### Films that contain lead: band gap and electron affinity

The table below covers 10 films that contain lead and gives the band gap and electron affinity of each. PBEsol calculations in SIESTA supply every value.

```
crystal	crystal structure	film	band gap (eV)	electron affinity (eV)
Sn3PbO8(010)	Cmmm	6.8 Å	0.607	7.00
Pb6SeS5(10-10)	P-3m1	10.9 Å	0.758	3.98
SnPb2Te2Se(10-10)	P-3m1	11.5 Å	0.323	3.97
GePb2C(11-20)	R3m	4.0 Å	0.479	3.87
GePb4Te4Se(11-20)	R3m	8.8 Å	0.828	3.87
SnPbSe2(100)	P4/nmm	4.3 Å	1.331	3.37
SnPbSeS(11-20)	R3m	4.2 Å	1.342	3.32
SnPb4Se5(11-20)	R-3m	4.3 Å	1.373	3.20
Pb2SeS(11-20)	R-3m	4.2 Å	1.673	3.01
PbF2(010)	Pnma	5.8 Å	4.215	1.62
```

The electron affinity ranges from 1.62 eV for PbF2(010) to 7.00 eV for Sn3PbO8(010). As a rule, though not without exceptions, the band gap is smaller where the electron affinity is larger. Sn3PbO8(010) and SnPb2Te2Se(10-10) run against this tendency: Sn3PbO8(010) has the larger electron affinity (7.00 eV against 3.97 eV), yet its band gap is larger (0.607 eV against 0.323 eV). The tendency likewise fails for Pb6SeS5(10-10) and GePb2C(11-20). With 3.98 eV, the electron affinity of Pb6SeS5(10-10) is larger than the 3.87 eV of GePb2C(11-20), while the band gap of Pb6SeS5(10-10) is larger, at 0.758 eV against 0.479 eV.